**Crystals that contain sodium and their calculated band gap and mean nearest-neighbour distance**

In this exercise we examine 17 crystals that contain sodium. The table reports their band gap and mean nearest-neighbour distance, each calculated with LDA as implemented in the unnamed plane-wave code.

```json
[
  {"crystal": "NaIO4", "structure": "I4_1/a", "band gap (eV)": 1.74, "mean nearest-neighbour distance (Å)": 1.8894},
  {"crystal": "Na2PdC2", "structure": "P-3m1", "band gap (eV)": 0.67, "mean nearest-neighbour distance (Å)": 1.9203},
  {"crystal": "NaLiNb2O6", "structure": "R3", "band gap (eV)": 3.18, "mean nearest-neighbour distance (Å)": 1.9454},
  {"crystal": "NaNbO3", "structure": "R3c", "band gap (eV)": 2.76, "mean nearest-neighbour distance (Å)": 1.9795},
  {"crystal": "NaLaZr2O6", "structure": "Amm2", "band gap (eV)": 3.37, "mean nearest-neighbour distance (Å)": 2.1081},
  {"crystal": "Na2TaNbO6", "structure": "P4/mmm", "band gap (eV)": 1.71, "mean nearest-neighbour distance (Å)": 2.1170},
  {"crystal": "NaNbO3", "structure": "cubic perovskite", "band gap (eV)": 1.66, "mean nearest-neighbour distance (Å)": 2.1195},
  {"crystal": "NaTaO3", "structure": "cubic perovskite", "band gap (eV)": 2.28, "mean nearest-neighbour distance (Å)": 2.1196},
  {"crystal": "BaNaTiBiO6", "structure": "F-43m", "band gap (eV)": 0.99, "mean nearest-neighbour distance (Å)": 2.1260},
  {"crystal": "Na3InO2", "structure": "Pmmm", "band gap (eV)": 0.00, "mean nearest-neighbour distance (Å)": 2.2166},
  {"crystal": "Na2Ga3", "structure": "I4/mmm", "band gap (eV)": 0.00, "mean nearest-neighbour distance (Å)": 2.6898},
  {"crystal": "NaAlTe2", "structure": "Amm2", "band gap (eV)": 0.00, "mean nearest-neighbour distance (Å)": 2.7424},
  {"crystal": "K3NaGa6", "structure": "I4mm", "band gap (eV)": 0.43, "mean nearest-neighbour distance (Å)": 2.7824},
  {"crystal": "NaYAsBr", "structure": "R3m", "band gap (eV)": 1.89, "mean nearest-neighbour distance (Å)": 2.8405},
  {"crystal": "Na2Au", "structure": "I4/mcm", "band gap (eV)": 0.00, "mean nearest-neighbour distance (Å)": 2.8928},
  {"crystal": "Na2MgZn", "structure": "P6_3/mmc", "band gap (eV)": 0.00, "mean nearest-neighbour distance (Å)": 2.9211},
  {"crystal": "Na2MgCd", "structure": "P6_3/mmc", "band gap (eV)": 0.00, "mean nearest-neighbour distance (Å)": 3.0129}
]
```

In most cases, the crystals whose mean nearest-neighbour distance is larger are those whose band gap is smaller. The tendency does not hold in every case. Compare NaTaO3 and Na2PdC2: the former has the larger mean nearest-neighbour distance (2.1196 Å against 1.9203 Å), but its band gap is larger (2.28 eV against 0.67 eV).

A further exception should be recorded. Of NaLaZr2O6 and NaIO4, it is NaLaZr2O6 that has the larger mean nearest-neighbour distance (2.1081 Å, compared with 1.8894 Å for NaIO4). Nevertheless, its band gap is larger, with 3.37 eV for NaLaZr2O6 and 1.74 eV for NaIO4. Averaged over the 9 crystals that contain oxygen, the band gap is 1.97 eV. For the remaining crystals the mean is 0.37 eV.